# Computed density of states near the Fermi level and Fermi velocity across crystals that contain gold

Calculations with PW91 in GPAW 26.7.0 give the density of states near the Fermi level and Fermi velocity shown here. The set holds 6 crystals that contain gold. The geometry was not relaxed here. That step used PBE beforehand. Unlike the other values, the mean atomic mass is not computed. It is read off the formula.

```
crystal     structure  DOS within 0.2 eV of the Fermi level (states/eV per atom)  mean atomic mass (u)  mean Fermi velocity (×10⁵ m/s)
AuPt2       CdI2 type                                                      1.205                   196                           3.972
CdAuSb   half-Heusler                                                      0.306                   144                           8.895
Ni2AuIr          Pmmm                                                      1.478                   127                           2.053
In2Au             R3m                                                      0.441                   142                          10.573
YMgCdAu         F-43m                                                      0.514                   106                           6.386
YMgInAu         F-43m                                                      0.348                   106                           8.180
```

As a rule, a higher Fermi velocity goes with a lower density of states near the Fermi level. Some crystals may not follow it. One exception is In2Au compared with CdAuSb. The Fermi velocity of In2Au is higher (10.573 ×10⁵ m/s against 8.895 ×10⁵ m/s). Its density of states near the Fermi level, 0.441 states/eV per atom, is still higher than the 0.306 states/eV per atom of CdAuSb. Ni2AuIr has the highest density of states near the Fermi level in the table, at 1.478 states/eV per atom. CdAuSb has the lowest density of states near the Fermi level, at 0.306 states/eV per atom.